Values of Debye temperature and Fermi velocity for crystals of space group I4/mmm

The following table covers 6 crystals of space group I4/mmm. It shows their calculated Debye temperature and Fermi velocity, obtained with PBE in GPAW 26.7.0. Keep in mind that the mean atomic mass is fixed by the formula. It is not an outcome of the calculations.

| crystal | elastic Debye temperature (K) | mean Fermi velocity (×10⁵ m/s) | mean atomic mass (u) |
|---|---|---|---|
| VAl3 | 691 | 2.121 | 33.0 |
| Ni | 450 | 3.264 | 58.7 |
| Nb2Mo | 330 | 5.433 | 93.9 |
| WMo2 | 415 | 6.910 | 125.2 |
| NbW2 | 358 | 7.906 | 153.5 |
| Sn | 110 | 14.890 | 118.7 |

The Debye temperature is highest for VAl3 (691 K) and lowest for Sn (110 K). On the whole, a higher Debye temperature goes with a lower Fermi velocity in this table. A few crystals may not follow this. The tendency does not hold everywhere. Take WMo2 and Nb2Mo. The Debye temperature of WMo2 is 415 K and that of Nb2Mo is 330 K, so WMo2 has the higher Debye temperature. Even so, the Fermi velocity of WMo2 is higher than that of Nb2Mo, 6.910 ×10⁵ m/s compared with 5.433 ×10⁵ m/s.